The table below lists the lattice parameter a and band gap of 9 crystals of space group P31m, all calculated with PBE+D3(BJ) in CP2K.

```
crystal        a (Å)  band gap (eV)
Si5GeC6        5.360            2.4
Si5SnC6        5.456            2.5
Al2GaB3P3N3    5.471            1.2
Si5PbC6        5.498            2.2
Al3Ga3Sb3AsP2  7.122            0.2
Al3Ga3Sb3As2P  7.169            0.2
Hg6Te3SeS2     7.706            0.0
Cd3Te2S        7.717            0.3
Cd3Te2Se       7.829            0.4
```

On the whole, the band gap falls as the lattice parameter a rises: where the lattice parameter a is larger, the band gap is usually smaller. Contrary to this tendency, Cd3Te2Se has a larger lattice parameter a than Al3Ga3Sb3AsP2 (7.829 Å against 7.122 Å), while its band gap is larger (0.4 eV against 0.2 eV).